# Computed refractive indices at 589 nm with excitons across crystals of space group R-3m

For 6 crystals of space group R-3m, the table gives refractive indices at 589 nm with excitons. The values come from G0W0+BSE calculations that I run in VASP 6.6.1. For the structures, I rely on relaxations done with HSE06 before the present calculations. The mean atomic mass is not a calculated result. It follows from the formula alone.

| crystal | refractive index at 589 nm, with excitons | mean atomic mass (u) |
|---|---|---|
| Mg3ZnC4N8 | 1.9 | 18.65 |
| MgZn3C4N8 | 2.0 | 23.78 |
| ZnCN2 | 2.1 | 26.35 |
| CuScO2 | 2.6 | 35.12 |
| ScAgO2 | 2.5 | 46.21 |
| ScAuO2 | 2.9 | 68.48 |

Crystals with a higher mean atomic mass mostly have a higher refractive index at 589 nm with excitons as well, though not without exception. Against this tendency, ScAgO2 has a higher mean atomic mass than CuScO2 (46.21 u against 35.12 u) and yet a lower refractive index at 589 nm with excitons (2.5 against 2.6).